### Films with (11-20) faces compared by band gap, ionisation energy and electron affinity

This table gives the band gap, ionisation energy and electron affinity of 8 films with (11-20) faces. The figures were calculated, using revPBE+D3(BJ) within VASP. Structural relaxation was carried out earlier with PBEsol and not repeated for these calculations.

```
crystal            crystal structure   film  band gap (eV)  ionisation energy (eV)  electron affinity (eV)
Ca2BrCl3(11-20)                P-6m2  7.1 Å          4.317                     6.2                     1.9
KHgSb(11-20)                P6_3/mmc  4.8 Å          1.013                     3.4                     2.4
CaLiGaAs2(11-20)                P3m1  8.3 Å          0.719                     4.0                     3.3
Li2AlAuAs2(11-20)                R3m  8.5 Å          0.602                     3.9                     3.3
AlAuTe2(11-20)                   R3m  4.5 Å          2.021                     5.4                     3.3
GaInP2(11-20)                   P3m1  8.0 Å          1.739                     5.3                     3.6
Al4SbAsP2(11-20)                 R3m  4.0 Å          1.964                     5.6                     3.6
GaInN2(11-20)                   P3m1  5.0 Å          0.695                     5.1                     4.4
```

For the band gap, the extremes are Ca2BrCl3(11-20) (4.317 eV) and Li2AlAuAs2(11-20) (0.602 eV), the former being the largest and the latter the smallest. As a general trend, a crystal with a higher ionisation energy tends to have a larger band gap too. One case running against this is GaInN2(11-20), whose ionisation energy (5.1 eV) exceeds that of KHgSb(11-20) (3.4 eV) while its band gap (0.695 eV) is smaller than that of KHgSb(11-20) (1.013 eV).